I used CP2K with PBE to calculate the maximum atomic spin moment and density of states near the Fermi level of 10 crystals that contain barium, and the table lists the results. I took the structures from an earlier relaxation with PBEsol.

```
crystal    structure  max. spin moment of an atom (μB)  DOS within 0.2 eV of the Fermi level (states/eV per atom)
BaSrRu2O6     P4/mmm                               0.0                                                        1.0
BaCaRu2O6         Pm                               0.0                                                        1.0
BaSrRu2O6       Imm2                               0.0                                                        1.1
BaVS3       P6_3/mmc                               1.0                                                        0.7
BaMn2P2       I4/mmm                               1.7                                                        0.6
BaYCrCuO5       P4mm                               2.8                                                        0.3
BaNbMnBi2      I-4m2                               3.7                                                        0.6
Ba2TaFeO6     P4/mmm                               3.8                                                        0.2
BaCrSb2       I4/mmm                               3.9                                                        0.7
Ba2FeMoO6      Fm-3m                               4.2                                                        0.2
```

As a tendency, the density of states near the Fermi level and the maximum atomic spin moment run in opposite directions: the crystals whose density of states near the Fermi level is higher mostly have a maximum atomic spin moment that is smaller. The tendency does not hold for BaCrSb2 and BaYCrCuO5. The density of states near the Fermi level is 0.7 states/eV per atom for BaCrSb2 and 0.3 states/eV per atom for BaYCrCuO5, so it is higher for BaCrSb2, whereas the maximum atomic spin moment of BaCrSb2 (3.9 μB) is larger than that of BaYCrCuO5 (2.8 μB).